The table lists 6 point defects in crystals that contain germanium together with their gap between filled and empty levels and maximum atomic spin moment, calculated with PBE in GPAW 26.7.0.

| crystal | crystal structure | defect | gap between filled and empty levels (eV) | max. spin moment of an atom (μB) |
|---|---|---|---|---|
| Si5GeN8 | Cc | C-doped, cell of 28 atoms | 0.687 | 0.24 |
| Ge2AsP | – | 16.7% Si, sheet | 0.390 | 0.19 |
| Mg2SiGeN4 | Pc | N vacancy (site 3 of 4), cell of 31 atoms | 0.302 | 0.14 |
| SiGeS4 | I-4 | Ga-doped, cell of 30 atoms | 0.000 | 0.08 |
| Si3Ge3N8 | C2 | Al-doped, cell of 28 atoms | 0.000 | 0.04 |
| Si4Ge3Sn | Pm | Si interstitial, +0.75% biaxial strain in the (100) plane, cell of 33 atoms | 0.000 | 0.00 |

The gap between filled and empty levels and the maximum atomic spin moment tend to rise together across the table.